Listed below are the gap between filled and empty levels and maximum atomic spin moment of 8 point defects in crystals that contain oxygen, as calculated with DSH using the unnamed code. The geometries were not relaxed in these calculations but had been optimized earlier with HSE06.

```
crystal    crystal structure                      defect  gap between filled and empty levels (eV)  max. spin moment of an atom (μB)
PbTiO3                  P4mm  Ge-doped, cell of 30 atoms                                      1.29                              0.52
Ca2VO3                  C2/m  Zr-doped, cell of 48 atoms                                      1.35                              2.47
Ti4Bi2O11               C2/m   P-doped, cell of 34 atoms                                      1.79                              0.31
CaTiO3                  Pnma   P-doped, cell of 40 atoms                                      1.95                              0.45
HfO2                P4_2/nmc  Bi-doped, cell of 48 atoms                                      2.04                              0.17
ZrSiO4                I4_1/a  As-doped, cell of 24 atoms                                      2.50                              0.34
Ta2O5                   C2/c  Na-doped, cell of 28 atoms                                      3.78                              1.39
Si2N2O                Cmc2_1  Ir-doped, cell of 60 atoms                                      4.14                              0.49
```

The largest gap between filled and empty levels in the table is found for Ir-doped Si2N2O, at 4.14 eV, and the smallest for Ge-doped PbTiO3, at 1.29 eV. For the crystals in the table, the maximum atomic spin moment gives no clear indication of the gap between filled and empty levels. When the crystals are divided according to whether they contain titanium, the mean gap between filled and empty levels is 1.68 eV for the 3 that do and 2.76 eV for those that do not.